Calculated values for films with (11-20) faces, electron affinity, ionisation energy and minimum direct gap

For 6 films with (11-20) faces we calculated the electron affinity, ionisation energy and minimum direct gap with HSE06@PBE, using GPAW 26.7.0. The results are collected in the table below. Keep in mind that the geometries come from an earlier relaxation with PBE.

| crystal | crystal structure | film | electron affinity (eV) | ionisation energy (eV) | minimum direct gap (eV) |
|---|---|---|---|---|---|
| Li2TaSbO6(11-20) | R-3 | 7.8 Å | 4.7 | 8.51 | 3.8 |
| CdS(11-20) | – | 8 Å, S at the surface | 4.1 | 6.80 | 2.7 |
| Al2InP3(11-20) | P3m1 | 4.0 Å | 3.4 | 6.31 | 3.0 |
| Mg2Cd2TeSe3(11-20) | P3m1 | 11.0 Å | 3.9 | 6.28 | 2.4 |
| GaP(11-20) | wurtzite | 7.8 Å | 3.5 | 5.98 | 2.7 |
| GaInP2(11-20) | P3m1 | 6.1 Å | 4.2 | 5.95 | 2.1 |

Sorting by minimum direct gap and by ionisation energy gives broadly similar orders, since crystals with a larger minimum direct gap tend to have a higher ionisation energy. When Al2InP3(11-20) and CdS(11-20) are compared, the tendency is reversed: Al2InP3(11-20) has the larger minimum direct gap, 3.0 eV against 2.7 eV, yet its ionisation energy is lower, 6.31 eV against 6.80 eV.